This table holds maximum atomic spin moment and gap between filled and empty levels of 8 point defects in crystals that contain oxygen, all worked out by calculation in VASP with mBJ. Relaxation of the structures was done first, with r2SCAN.

| crystal | crystal structure | defect | max. spin moment of an atom (μB) | gap between filled and empty levels (eV) |
|---|---|---|---|---|
| MgCr2O4 | spinel | 25% Mn | 3.589 | 1.6 |
| Sc2TaNbO8 | P2 | Nb interstitial, cell of 25 atoms | 1.585 | 0.7 |
| Ba2ZrPbO6 | I4/m | 16.7% N | 0.587 | 1.7 |
| NbAsO5 | P4/nmm | Mo-doped, cell of 28 atoms | 0.586 | 0.2 |
| Al2O3 | R-3c | Li-doped, cell of 40 atoms | 0.440 | 0.2 |
| CaTaAlO5 | C2/c | Hg-doped, cell of 32 atoms | 0.403 | 0.8 |
| ZnO | wurtzite | Ag-doped, cell of 36 atoms | 0.300 | 0.0 |
| ZrHfO4 | Pmn2_1 | Sc-doped, cell of 24 atoms | 0.216 | 0.0 |

On the whole, the maximum atomic spin moment is larger where the gap between filled and empty levels is larger. Hg-doped CaTaAlO5 goes against this. Its gap between filled and empty levels is larger than that of Mo-doped NbAsO5 (0.8 eV against 0.2 eV), yet its maximum atomic spin moment is smaller (0.403 μB against 0.586 μB).